## Density of states near the Fermi level and Fermi velocity across crystals of three elements

We calculated the density of states near the Fermi level and Fermi velocity of 9 crystals of three elements with LAK, using VASP, and collected the results in the table below. The structures come from an earlier relaxation with PBE. The mean atomic mass is set by the formula alone, not by the calculations.

```
crystal                DOS within 0.2 eV of the Fermi level (states/eV per atom)  mean atomic mass (u)  mean Fermi velocity (×10⁵ m/s)
LiAgSn2 (P-3m1)                                                            0.357                    88                            9.84
Cd2AgAu (Heusler)                                                          0.245                   132                           14.85
NiPtSi (half-Heusler)                                                      0.521                    94                            5.53
CuScO2 (P4/mmm)                                                            0.302                    35                            5.09
PdPtSi (half-Heusler)                                                      0.450                   110                            6.87
Hg2TeSe (R-3m)                                                             0.566                   152                            5.52
CoBC (P-6m2)                                                               0.376                    27                            2.99
HfTiN2 (P-6m2)                                                             0.269                    64                            4.91
NbMoN2 (R-3m)                                                              0.668                    54                            5.34
```

The Fermi velocity is highest for Cd2AgAu (14.85 ×10⁵ m/s) and lowest for CoBC (2.99 ×10⁵ m/s). Crystals with a higher mean atomic mass tend to have a higher Fermi velocity as well. Hg2TeSe and LiAgSn2 go against this. Hg2TeSe has the higher mean atomic mass (152 u against 88 u), yet its Fermi velocity is lower (5.52 ×10⁵ m/s against 9.84 ×10⁵ m/s).